This table contains calculated values of volume per atom and density for 8 crystals of space group P2_1/m. The calculations used PBE and were carried out in Quantum ESPRESSO 7.5. Unlike the other quantities, the mean atomic mass requires no calculation of the crystal. It is fixed by the formula.

```
crystal  volume per atom (Å³)  density (g/cm³)  mean atomic mass (u)
LiV2O4                   11.0             3.71                 24.69
PdPtSi2                  15.2             9.76                 89.42
Al6Se7                   21.7             4.21                 54.98
Sn3Se2                   29.4             5.80                102.81
LaLuSe3                  29.9             6.13                110.16
SnPb2S3                  26.5             6.58                104.88
LaLuO3                   14.5             8.27                 72.38
LaLuS3                   24.7             5.52                 82.01
```

- The data show a tendency for a higher mean atomic mass to go with a larger volume per atom.
- The tendency does not hold for PdPtSi2 compared with Al6Se7. Although the mean atomic mass of PdPtSi2 is higher (89.42 u against 54.98 u), its volume per atom, 15.2 Å³, is smaller than the 21.7 Å³ of Al6Se7.
- Volume per atom ranges from 11.0 Å³ for LiV2O4 to 29.9 Å³ for LaLuSe3.
- Mean volume per atom: 27.0 Å³ for the 3 crystals that contain selenium, 18.4 Å³ for the remaining crystals.
- Going down the group in the series LaLuO3 14.5 Å³, LaLuS3 24.7 Å³, LaLuSe3 29.9 Å³, the volume per atom increases monotonically.